Crystals of space group P-6m2 that contain oxygen: calculated minimum direct gaps

For 10 crystals of space group P-6m2 that contain oxygen, the minimum direct gaps were determined by calculation. The method was G0W0@PBE and the code was VASP 6.6.1. Prior to these calculations, all structures were relaxed using PBEsol. The mean atomic mass is not a calculated quantity but follows directly from the chemical formula.

| crystal | mean atomic mass (u) | minimum direct gap (eV) |
|---|---|---|
| LaAlO3 | 43 | 3.81 |
| BaSrO2 | 64 | 4.20 |
| KSrCO3F | 29 | 6.80 |
| Al2CO | 20 | 3.27 |
| ScAlIn2O6 | 40 | 4.00 |
| HfSiO4 | 45 | 7.07 |
| KSrGeO3F | 38 | 5.18 |
| MgZnO2 | 30 | 3.79 |
| LaYO3 | 55 | 3.54 |
| LaScO3 | 46 | 3.44 |

The minimum direct gap is largest for HfSiO4, at 7.07 eV, and smallest for Al2CO, at 3.27 eV. For the crystals listed, knowledge of the mean atomic mass gives little indication of the minimum direct gap. A mean minimum direct gap of 3.60 eV is obtained for the 3 crystals that contain lanthanum, as opposed to 4.90 eV for the rest of the set.